Calculated net spin moment per atom and degree of spin polarisation near the Fermi level of crystals that contain oxygen

The following table holds calculated net spin moment per atom and degree of spin polarisation near the Fermi level for 8 crystals that contain oxygen. The calculations used WC and were run in SIESTA. Before these calculations, the structures were relaxed with PBE. Mean atomic masses are given by the formula of each crystal and are not calculated results.

```json
[
  {"crystal": "LaCoO3 (R-3c)", "mean atomic mass (u)": 49, "net moment per atom (μB)": 0.30, "degree of spin polarisation (%)": 72.8},
  {"crystal": "Ba2ZrRuO6 (Fm-3m)", "mean atomic mass (u)": 56, "net moment per atom (μB)": 0.20, "degree of spin polarisation (%)": 94.9},
  {"crystal": "CaHfFe2O6 (R32)", "mean atomic mass (u)": 43, "net moment per atom (μB)": 0.62, "degree of spin polarisation (%)": 61.6},
  {"crystal": "Mg2CuO3 (Immm)", "mean atomic mass (u)": 27, "net moment per atom (μB)": 0.13, "degree of spin polarisation (%)": 53.6},
  {"crystal": "YTiAl2O6 (P-3m1)", "mean atomic mass (u)": 29, "net moment per atom (μB)": 0.10, "degree of spin polarisation (%)": 100.0},
  {"crystal": "Zn2CdNiO4 (Amm2)", "mean atomic mass (u)": 46, "net moment per atom (μB)": 0.26, "degree of spin polarisation (%)": 94.1},
  {"crystal": "HfFe2PbO6 (R32)", "mean atomic mass (u)": 59, "net moment per atom (μB)": 0.75, "degree of spin polarisation (%)": 45.2},
  {"crystal": "BaHfFe2O6 (R32)", "mean atomic mass (u)": 52, "net moment per atom (μB)": 0.77, "degree of spin polarisation (%)": 51.9}
]
```

In most cases, where the degree of spin polarisation near the Fermi level is higher, the net spin moment per atom is smaller. Compare LaCoO3 and Mg2CuO3: the first has the higher degree of spin polarisation near the Fermi level, 72.8 % against 53.6 %, but its net spin moment per atom is larger, 0.30 μB against 0.13 μB. The mean degree of spin polarisation near the Fermi level is 52.9 % for the 3 crystals that contain iron and 83.1 % for the others.